## Calculated band gap, lattice parameter a and formation energy for crystals of space group P23 that contain oxygen

For each of 7 crystals of space group P23 that contain oxygen, the table gives the band gap, lattice parameter a and formation energy as calculated with r2SCAN in VASP.

| crystal | band gap (eV) | a (Å) | formation energy (eV/atom) |
|---|---|---|---|
| Li6AsPO8 | 5.39 | 5.397 | -2.27 |
| Na6SbAsO8 | 3.30 | 6.122 | -1.79 |
| Ag6AsPO8 | 0.26 | 6.083 | -1.01 |
| Cu6AsPO8 | 0.00 | 5.620 | -0.98 |
| Ag6SbAsO8 | 0.00 | 6.212 | -0.72 |
| Au6AsPO8 | 0.00 | 6.127 | -0.49 |
| Au6SbAsO8 | 0.00 | 6.171 | -0.24 |

Ag6SbAsO8 has the largest lattice parameter a (6.212 Å), while Li6AsPO8 has the smallest lattice parameter a (5.397 Å). The lattice parameter a and the formation energy broadly move together: crystals with a larger lattice parameter a generally have a higher formation energy.

Na6SbAsO8 and Cu6AsPO8 run against this: Na6SbAsO8 has the larger lattice parameter a (6.122 Å against 5.620 Å), yet its formation energy is lower, -1.79 eV/atom against -0.98 eV/atom. The mean lattice parameter a is 5.807 Å over the 4 crystals that contain phosphorus and 6.168 Å over the remainder.